This table covers 16 crystals that contain niobium. It shows the density and mean nearest-neighbour distance of each. The values were computed with PBE, using VASP.

| crystal | structure | density (g/cm³) | mean nearest-neighbour distance (Å) |
|---|---|---|---|
| NbW3 | Fm-3m | 16.2 | 2.78 |
| ZrHfNb2O8 | P422 | 7.2 | 2.02 |
| Nb2CoCu | P4/mmm | 8.7 | 2.69 |
| Zr3NbN4 | Imma | 7.4 | 2.25 |
| KNbO3 | cubic perovskite | 4.6 | 2.18 |
| HfNb3C2N2 | P-6m2 | 9.4 | 2.22 |
| NbGaCd2O6 | P4/mmm | 6.5 | 2.09 |
| TaNb4CrN6 | P3m1 | 9.0 | 2.20 |
| Nb4SiCN2 | C2/m | 6.7 | 2.20 |
| TaNbAsP | Pc | 9.4 | 2.56 |
| Ba2YNbO6 | P4/mmm | 5.9 | 2.23 |
| ZrNbPb2O6 | Pmm2 | 8.0 | 2.13 |
| ScNbH2 | Pmmm | 5.0 | 1.95 |
| ZrHfNbGeO8 | P222 | 7.2 | 1.94 |
| Nb3Mo4 | C2/m | 9.4 | 2.76 |
| NbMo | Imma | 9.3 | 2.77 |

The largest mean nearest-neighbour distance belongs to NbW3, with 2.78 Å. The smallest belongs to ZrHfNbGeO8, with 1.94 Å. Crystals with a higher density mostly have a larger mean nearest-neighbour distance as well. This is a tendency, not a strict rule. ZrNbPb2O6 and Ba2YNbO6 go against this tendency. ZrNbPb2O6 has the higher density, 8.0 g/cm³ against 5.9 g/cm³. Yet its mean nearest-neighbour distance is smaller, 2.13 Å against 2.23 Å.

PBE usually gives volumes slightly larger than measured. Its densities are therefore slightly too low.